Energy above the bulk and effective hole mass of sheets that contain selenium

Listed here are 13 sheets that contain selenium, each with its energy above the bulk and effective hole mass as calculated in GPAW at the r2SCAN+D3(BJ) level.

| crystal | form | energy above the bulk (J/m²) | hole mass (mₑ) |
|---|---|---|---|
| ZrHfSe4 | single layer | 0.34 | 0.20 |
| ZrHf3Se3S5 | 2 layers | 0.35 | 0.23 |
| ZrHf2Se4S2 | 2 layers | 0.34 | 0.23 |
| ZrSeS | 3 layers | 0.36 | 0.24 |
| Ga3In3Te2Se4 | single layer | 0.24 | 0.29 |
| Sn3Se4S2 | 2 layers | 0.29 | 0.36 |
| Sn3Se2S4 | single layer | 0.28 | 0.47 |
| BiSbTeSe2 | single layer | 0.33 | 0.50 |
| WMoSe3S | single layer | 0.43 | 0.52 |
| AlSe | 5 layers | 0.24 | 0.75 |
| W4Se7S | 2 layers | 0.46 | 1.18 |
| Mo4Se7S | 2 layers | 0.45 | 1.32 |
| In2TeSe | 3 layers | 0.26 | 2.04 |

The effective hole mass ranges from 0.20 mₑ for ZrHfSe4 up to 2.04 mₑ for In2TeSe. Knowing the effective hole mass of a crystal here does not tell you much about its energy above the bulk, since the two are not related in any obvious way. The 4 crystals that contain zirconium have a mean effective hole mass of 0.23 mₑ, while the others average 0.83 mₑ.